For 8 crystals that contain nitrogen we calculated the effective hole mass and minimum direct gap with PBEsol in SIESTA 5.4.2, and the table collects the results. The geometry of each crystal comes from an earlier relaxation with r2SCAN.

```
crystal    structure  hole mass (mₑ)  minimum direct gap (eV)
AlGaIn4N6         Cm             0.3                    0.704
LuInN2      I4_1/amd             0.4                    1.024
YSc2InN4        Cmmm             0.4                    0.688
ZnGeN2        Pna2_1             0.5                    2.041
AlGa3InN5         Cm             0.6                    1.283
Al3InN4           Cm             0.6                    2.556
YInN2       I4_1/amd             0.6                    1.277
Sc2AlGaN4       P3m1             3.2                    2.789
```

If you sort by effective hole mass, the minimum direct gap tends to climb along with it. It is a tendency, not a strict rule. One pair that breaks the pattern is YInN2 and ZnGeN2. The effective hole mass of YInN2 is 0.6 mₑ and that of ZnGeN2 is 0.5 mₑ, yet the minimum direct gap of YInN2, 1.277 eV, is smaller than the 2.041 eV of ZnGeN2.